Calculated minimum direct gaps for crystals that contain strontium

The table gives calculated minimum direct gaps for 14 crystals that contain strontium. The calculations were done in VASP at the revTPSS level. The structures we used were relaxed beforehand with a different method, r2SCAN. The mean atomic mass in the table is not a calculated result, since it follows directly from the formula.

\begin{tabular}{lrrr}
\hline
crystal & structure & mean atomic mass (u) & minimum direct gap (eV) \\
\hline
Sr6ZrO8 & Fm-3m & 49.7 & 3.967 \\
SrCaHfTiO6 & F-43m & 45.0 & 2.643 \\
SrCaTi2O6 & P4/mmm & 31.9 & 2.241 \\
Sr2ZrHfO6 & Fm-3m & 54.1 & 3.603 \\
Sr3Ta2O8 & R-3m & 57.9 & 4.278 \\
Sr2TiO4 & I4/mmm & 41.0 & 2.273 \\
Sr3ZnO4 & Cmmm & 49.0 & 1.961 \\
SrSc2HfO6 & P4/mmm & 45.2 & 1.707 \\
Sr6HfO8 & Fm-3m & 55.5 & 3.849 \\
Sr3HfGeO7 & I4mm & 52.2 & 3.366 \\
SrCaSn2O6 & P4/mmm & 46.1 & 2.727 \\
SrS & rock salt & 59.8 & 3.010 \\
Sr3HfTi2O9 & P4/mmm & 45.4 & 2.209 \\
Ba3SrNb2O9 & P-3m1 & 55.3 & 3.091 \\
\hline
\end{tabular}

When we compare the minimum direct gap with the mean atomic mass, we see that a larger minimum direct gap usually comes with a higher mean atomic mass. Sr6ZrO8 and SrS depart from this pattern. The minimum direct gap is larger for Sr6ZrO8 (3.967 eV) than for SrS (3.010 eV), yet the mean atomic mass of Sr6ZrO8, at 49.7 u, is lower than the 59.8 u found for SrS. SrCaHfTiO6 compared with Sr3ZnO4 does not follow the tendency either. With 2.643 eV against 1.961 eV, SrCaHfTiO6 has the larger minimum direct gap, yet SrCaHfTiO6 has a mean atomic mass of 45.0 u, which is lower than the 49.0 u we got for Sr3ZnO4.